## Films that contain iron: calculated maximum atomic spin moment and mean nearest-neighbour distance

The values below are maximum atomic spin moment and mean nearest-neighbour distance of 9 films that contain iron, computed with PBE as implemented in Quantum ESPRESSO.

```
crystal        crystal structure    film  max. spin moment of an atom (μB)  mean nearest-neighbour distance (Å)
TiFe2O5(001)                Cmcm  10.1 Å                               3.6                                1.893
Fe2NiO3(001)              I4/mmm   6.5 Å                               3.4                                2.081
AlFeF5(100)                 Immm   3.6 Å                               3.3                                1.803
Fe3Co2Ni(110)             P4/mmm   8.1 Å                               3.0                                2.410
Fe4Ni(010)                  Fmmm   4.0 Å                               2.8                                2.413
Fe3Si(110)                 Fm-3m   5.9 Å                               2.6                                2.411
TiFeS2(10-10)              P-3m1   5.8 Å                               2.5                                2.379
FeMo2(001)                  Fmmm   6.4 Å                               2.4                                2.586
TiFeSb4(100)                I422   6.6 Å                               2.0                                2.688
```

Of all entries, TiFeSb4(100) has the largest mean nearest-neighbour distance, 2.688 Å, and AlFeF5(100) the smallest, 1.803 Å. As a tendency, mean nearest-neighbour distance and maximum atomic spin moment move in opposite directions across these crystals. Compare Fe4Ni(010) and TiFeS2(10-10): the mean nearest-neighbour distance is 2.413 Å for Fe4Ni(010) and 2.379 Å for TiFeS2(10-10), yet the maximum atomic spin moment of Fe4Ni(010), 2.8 μB, is larger than that of TiFeS2(10-10), 2.5 μB.